Results for crystals that contain chlorine: density and band gap

I computed the density and band gap for 9 crystals that contain chlorine with PBEsol, using Quantum ESPRESSO 7.5, and collect the results in the following table.

```
crystal,density (g/cm³),band gap (eV)
AgCl (CsCl type),6.44,0.4
LiAg3Cl4 (Pm-3m),4.97,0.9
NaCuCl2 (P3m1),2.88,1.0
Ba10P5Br4Cl (R-3m),4.39,1.1
LaCuNCl (R3m),4.65,1.9
Li2BrCl (Amm2),2.75,4.2
Na3BrCl2 (I4/mmm),2.59,4.5
CsKCl2 (P4/mmm),2.77,4.6
KCl (CsCl type),2.39,5.0
```

In this table AgCl has the highest density, 6.44 g/cm³, and KCl the lowest, 2.39 g/cm³. In most cases, the crystal with the larger band gap has the lower density. The tendency does not hold for LaCuNCl and NaCuCl2: although the band gap of LaCuNCl (1.9 eV) is larger than that of NaCuCl2 (1.0 eV), the density of LaCuNCl (4.65 g/cm³) is higher than that of NaCuCl2 (2.88 g/cm³).